This entry records volume per atom, band gap and density of 7 crystals that contain platinum. The values were calculated with LDA, using ABINIT 10.8.3. The mean atomic mass was derived from the formula alone.

\begin{tabular}{lrrrrr}
\hline
crystal & structure & volume per atom (Å³) & band gap (eV) & mean atomic mass (u) & density (g/cm³) \\
\hline
TaTlPt & half-Heusler & 19.785 & 1.031 & 193 & 16.24 \\
NbInPt & half-Heusler & 19.416 & 0.498 & 134 & 11.48 \\
TaInPt & half-Heusler & 19.284 & 0.996 & 164 & 14.09 \\
TaAlPt & half-Heusler & 17.665 & 0.487 & 134 & 12.63 \\
TaGaPt & half-Heusler & 17.490 & 0.952 & 149 & 14.11 \\
AlPt5P & P4/mmm & 14.475 & 0.000 & 148 & 16.93 \\
LiAl2Pt & Heusler & 13.370 & 0.000 & 64 & 7.95 \\
\hline
\end{tabular}

In most pairs of crystals, the one with the larger band gap also had the higher mean atomic mass. Against this tendency, NbInPt had a larger band gap than AlPt5P (0.498 eV and 0.000 eV) but a lower mean atomic mass (134 u and 148 u). The series TaAlPt 0.487 eV, TaGaPt 0.952 eV, TaInPt 0.996 eV, TaTlPt 1.031 eV replaced one element by the next in its group, and each step raised the band gap.